Debye temperature, elastic constant C33 and elastic constant C11 for crystals of space group P4/mmm that contain gold, as calculated

The following table holds 12 crystals of space group P4/mmm that contain gold. For each of them the Debye temperature, elastic constant C33 and elastic constant C11 were calculated with PET-OMat-S, and the program used was UPET 0.3.1.

| crystal | elastic Debye temperature (K) | C33 (GPa) | C11 (GPa) |
|---|---|---|---|
| AlNi6Au | 387.16 | 235 | 234.29 |
| K2FeAuH6 | 337.29 | 40 | 104.81 |
| VZn2Au | 265.70 | 148 | 215.77 |
| MnZn2Au | 255.22 | 124 | 147.06 |
| Ni2AuSn | 255.07 | 171 | 209.50 |
| In4NiAu | 205.59 | 90 | 95.03 |
| In4AuPd | 194.17 | 85 | 88.58 |
| In4CuAu | 189.32 | 83 | 82.23 |
| InNiAu2 | 187.60 | 154 | 154.71 |
| La2ZnAu | 169.88 | 57 | 81.59 |
| BaGa4Au3 | 164.62 | 80 | 100.22 |
| NaAuCl2 | 112.54 | 56 | 42.10 |

There is a tendency for the Debye temperature and the elastic constant C11 to rise together: crystals with a higher Debye temperature usually have a higher elastic constant C11. One exception: K2FeAuH6 has a higher Debye temperature than Ni2AuSn (337.29 K against 255.07 K), while its elastic constant C11 is lower (104.81 GPa against 209.50 GPa). Compare also In4NiAu with InNiAu2: with 205.59 K against 187.60 K, the Debye temperature of In4NiAu is higher, and still the elastic constant C11 of In4NiAu is lower, at 95.03 GPa against 154.71 GPa for InNiAu2.